The table lists density, effective hole mass and band gap for 13 crystals of space group R3. All values are calculated with LDA in VASP 6.6.1.

\begin{tabular}{lrrr}
\hline
crystal & density (g/cm³) & hole mass (mₑ) & band gap (eV) \\
\hline
Mg2TiGeO6 & 4.53 & 1.55 & 3.3 \\
LuAlGa2S6 & 4.76 & 1.04 & 1.0 \\
ScAlGa2O6 & 5.29 & 2.01 & 3.9 \\
AsPI6 & 5.42 & 0.82 & 1.7 \\
MgZn4CdO6 & 5.67 & 0.51 & 0.9 \\
Ag2SiTeO6 & 6.57 & 1.72 & 0.4 \\
MgCdSn2O6 & 6.63 & 2.04 & 1.8 \\
LuAl2GaO6 & 6.76 & 1.81 & 4.4 \\
Hf3Si3N8 & 7.72 & 1.42 & 2.7 \\
Lu2AlGaO6 & 8.31 & 1.63 & 3.9 \\
TiPbBi2O6 & 8.91 & 0.86 & 1.9 \\
HfPbBi2O6 & 9.98 & 0.85 & 2.1 \\
Os4Si3Ge & 14.00 & 1.12 & 0.4 \\
\hline
\end{tabular}

Os4Si3Ge has the highest density (14.00 g/cm³), and Mg2TiGeO6 has the lowest density (4.53 g/cm³). Density and effective hole mass show no clear relation in this table. Mean density: 9.43 g/cm³ for the 3 crystals that contain silicon, 6.63 g/cm³ for the rest.